# Lattice parameter a, lattice parameter b and band gap of crystals of space group P2 that contain oxygen

This brief covers 9 crystals of space group P2 that contain oxygen. For each, it gives lattice parameter a, lattice parameter b and band gap. The values come from PBE+U calculations run in SIESTA.

```
crystal,a (Å),b (Å),band gap (eV)
Hf2TiSnO8,5.624,5.63,3.21
ZrHfTi2O8,5.572,5.58,2.98
LiInW2O8,4.899,5.90,2.78
NaInW2O8,5.034,5.94,2.71
InAgW2O8,5.081,5.98,1.34
ScCuW2O8,4.851,5.84,1.28
AlCuW2O8,4.620,5.68,1.11
InCuW2O8,4.917,5.91,0.95
GaCuW2O8,4.698,5.76,0.87
```

Hf2TiSnO8 has the largest lattice parameter a in the table: 5.624 Å. AlCuW2O8 has the smallest: 4.620 Å. The trend is positive. A larger lattice parameter a usually comes with a larger band gap. InAgW2O8 and LiInW2O8 form an exception. InAgW2O8 has a larger lattice parameter a (5.081 Å against 4.899 Å). Its band gap is smaller all the same (1.34 eV against 2.78 eV). The series AlCuW2O8 4.620 Å, GaCuW2O8 4.698 Å, InCuW2O8 4.917 Å changes one element, moving down its group. The lattice parameter a increases every time.